Below are the Debye temperature, shear modulus and minimum optical phonon frequency of 15 crystals that contain cadmium. These were computed, not measured. We used PBE as run in VASP.

| crystal | structure | elastic Debye temperature (K) | shear modulus (GPa) | min. optical phonon at Γ (cm⁻¹) |
|---|---|---|---|---|
| MnCdTe2 | R3m | 161.08 | 12.54 | 33.59 |
| ZnCd4TeSe4 | R3m | 181.90 | 15.19 | 22.80 |
| MgZn2CdTe4 | P3m1 | 185.78 | 15.73 | 25.56 |
| Cd2HgS3 | P3m1 | 197.36 | 16.83 | 27.49 |
| CdPb2S3 | P-3m1 | 205.31 | 22.34 | 44.93 |
| MgZnCd2Se4 | I-4 | 212.89 | 17.63 | 49.91 |
| KCdCl3 | cubic perovskite | 223.26 | 12.49 | -31.91 |
| CdPt3 | Cu3Au type | 229.33 | 53.08 | 107.03 |
| MgCdSeS | Pmm2 | 234.12 | 16.92 | 65.40 |
| CdPdO2 | Pmna | 250.26 | 23.44 | -44.54 |
| Zn3CdSeS3 | Cm | 282.97 | 25.66 | 51.01 |
| KCdF3 | cubic perovskite | 296.31 | 20.85 | -34.05 |
| GaCd2Ni3 | P4/mmm | 296.95 | 42.23 | 82.92 |
| CaCdF4 | Pmmn | 371.35 | 32.52 | 83.49 |
| Sc3CdC | Pm-3m | 404.15 | 47.85 | 119.64 |

Of all the crystals, Sc3CdC reached the highest minimum optical phonon frequency: 119.64 cm⁻¹. CdPdO2 had the lowest minimum optical phonon frequency: -44.54 cm⁻¹. A higher shear modulus generally went with a higher minimum optical phonon frequency. This was a tendency, not a strict rule. CdPdO2 went against this. Its shear modulus was higher than that of MnCdTe2 (23.44 GPa against 12.54 GPa). Yet its minimum optical phonon frequency was lower: -44.54 cm⁻¹ against 33.59 cm⁻¹.

Negative values in the phonon table were imaginary frequencies. They showed that the structure was not stable in this form.